# Density, Poisson's ratio, Young's modulus and mean nearest-neighbour distance for a set of crystals that contain cobalt

The density, Poisson's ratio, Young's modulus and mean nearest-neighbour distance of 9 crystals that contain cobalt are given in the table below. None of these values is measured: each was calculated with MEAM in LAMMPS.

```
crystal      structure  density (g/cm³)  Poisson's ratio  Young's modulus (GPa)  mean nearest-neighbour distance (Å)
FeCo2Ni           Pmm2              8.6           0.3261                  214.3                                2.468
MnFe4Co6Ni5       Fmmm              8.5           0.3227                  212.7                                2.498
MnFeCo2Ni4        C2/m              8.5           0.3182                  212.3                                2.512
MnFeCo3Ni3       P-4m2              8.5           0.3175                  207.5                                2.505
Fe2CoNi2          P4/m              8.4           0.3244                  205.4                                2.495
CoPt              Pmma             15.6           0.3485                  204.3                                2.660
Mn2Fe3Co3         Pmmm              8.2           0.3497                  167.8                                2.450
MnCo7           P4/mmm              8.7           0.3588                  163.5                                2.434
MnFeCo2           P2/m              8.3           0.3620                  158.9                                2.427
```

Crystals whose Young's modulus is higher mostly turn out to have a lower Poisson's ratio. FeCo2Ni goes against this. Its Young's modulus is higher than that of MnFeCo3Ni3 (214.3 GPa against 207.5 GPa), yet its Poisson's ratio is higher (0.3261 against 0.3175). Of the crystals in the table, FeCo2Ni has the highest Young's modulus (214.3 GPa) and MnFeCo2 has the lowest Young's modulus (158.9 GPa). Averaged over the 5 crystals that contain nickel, the Young's modulus is 210.4 GPa, compared with 173.6 GPa for the rest.